We report the density, lattice parameter a and maximum zone-centre phonon frequency without LO shift of 6 crystals of space group Pn-3m that contain oxygen, calculated at the PET-OMat-S level with UPET. The column for mean atomic mass is taken from the formula and is not a result of the calculations.

| crystal | density (g/cm³) | mean atomic mass (u) | a (Å) | max. phonon at Γ, no LO shift (cm⁻¹) |
|---|---|---|---|---|
| In2O | 5.97 | 81.9 | 5.1521 | 250.3 |
| Hg2O | 9.38 | 139.1 | 5.2870 | 314.8 |
| Na2O | 1.59 | 20.7 | 5.0558 | 418.8 |
| Ag2O | 6.91 | 77.2 | 4.8116 | 514.6 |
| Cu2O | 6.05 | 47.7 | 4.2828 | 617.4 |
| Li2O | 1.36 | 10.0 | 4.1786 | 722.0 |

A higher maximum zone-centre phonon frequency without LO shift is, for the most part, accompanied by a smaller lattice parameter a. Comparing Hg2O with In2O illustrates a departure from the trend. With a maximum zone-centre phonon frequency without LO shift of 314.8 cm⁻¹ against 250.3 cm⁻¹, Hg2O might be expected to follow the pattern, yet its lattice parameter a of 5.2870 Å is larger than the 5.1521 Å found for In2O.